The table below lists the energy above the bulk and layer spacing of 8 sheets that contain hydrogen. I calculated all values with MACE-MPA-0+D3(BJ) in MACE.

```
crystal        form  energy above the bulk (J/m²)  layer spacing (Å)
AlHO2      2 layers                         1.087             5.9933
SrH4O3     2 layers                         1.239             5.8650
As3H5O10   2 layers                         0.583             5.4618
Li3AuH4O4  2 layers                         1.137             5.3814
CaH2O2     3 layers                         0.420             4.7916
MgH2O2     5 layers                         0.472             4.6756
CdH2O2     4 layers                         0.475             4.6569
MgZnH4O4   2 layers                         0.388             4.6161
```

If I sort the table by energy above the bulk, SrH4O3 comes out on top at 1.239 J/m² and MgZnH4O4 at the bottom at 0.388 J/m². Crystals with a higher energy above the bulk mostly turn out to have a larger layer spacing as well. The tendency does not hold for CdH2O2 compared with CaH2O2. Although the energy above the bulk of CdH2O2 is higher (0.475 J/m² against 0.420 J/m²), its layer spacing, 4.6569 Å, is smaller than the 4.7916 Å of CaH2O2.